Table of minimum direct gap, density and maximum zone-centre phonon frequency without LO shift for crystals that contain scandium

For 10 crystals that contain scandium, I computed the minimum direct gap, density and maximum zone-centre phonon frequency without LO shift with VASP at the rev-vdW-DF2 level, and the results are collected in the following table. The mean atomic mass follows directly from the formula and does not depend on the calculations.

| crystal | minimum direct gap (eV) | density (g/cm³) | max. phonon at Γ, no LO shift (cm⁻¹) | mean atomic mass (u) |
|---|---|---|---|---|
| ScHO2 (Cmc2_1) | 4.40 | 3.1 | 3085.2 | 19 |
| ScB2N3 (P6_3/mcm) | 1.12 | 2.3 | 1186.8 | 18 |
| ScBN2 (Pmma) | 1.38 | 3.5 | 1180.6 | 21 |
| ScInN2 (R-3m) | 2.41 | 6.5 | 574.5 | 47 |
| Sc2Ge2O5 (P-3m1) | 1.04 | 4.4 | 527.6 | 35 |
| ScSiTe3 (P-31m) | 0.86 | 5.0 | 497.0 | 91 |
| Mg2Sc2Te2S3 (P-3m1) | 1.71 | 3.5 | 457.9 | 54 |
| ScInAsCl (R3m) | 1.51 | 3.8 | 362.4 | 68 |
| ScSbSe3 (R3m) | 0.85 | 5.3 | 262.8 | 81 |
| Sc2Pb2Se5 (P-3m1) | 0.99 | 6.3 | 253.3 | 100 |

The maximum zone-centre phonon frequency without LO shift ranges from 253.3 cm⁻¹ for Sc2Pb2Se5 to 3085.2 cm⁻¹ for ScHO2. A higher maximum zone-centre phonon frequency without LO shift usually goes with a lower mean atomic mass in this table. Compared with ScInAsCl, ScSiTe3 has a higher maximum zone-centre phonon frequency without LO shift, 497.0 cm⁻¹ against 362.4 cm⁻¹. Its mean atomic mass, however, is higher: 91 u for ScSiTe3 and 68 u for ScInAsCl.